Calculated mean nearest-neighbour distance and work function of films with (100) faces

We ran r2SCAN calculations in the unnamed plane-wave code for 8 films with (100) faces. The table shows the resulting mean nearest-neighbour distance and work function.

| crystal | crystal structure | film | mean nearest-neighbour distance (Å) | work function (eV) |
|---|---|---|---|---|
| LaMg2Zn2(100) | I4/mmm | 4.3 Å | 2.718 | 3.383 |
| ZrTi2Si3(100) | – | 11 Å, Zr at the surface | 2.671 | 3.381 |
| WGe2(100) | I4/mmm | 8.3 Å | 2.629 | 4.848 |
| TaNb4Ru5(100) | C2/m | 19.9 Å | 2.610 | 3.956 |
| AlCu(100) | – | 11 Å, Al at the surface | 2.549 | 4.678 |
| AlCuAg(100) | – | 8 Å, Ag at the surface | 2.544 | 4.148 |
| LaNi2P2(100) | I4/mmm | 5.9 Å | 2.354 | 3.815 |
| HfTi5N6(100) | C2/m | 6.5 Å | 2.088 | 2.794 |

The work function and the mean nearest-neighbour distance show no clear relation in this table.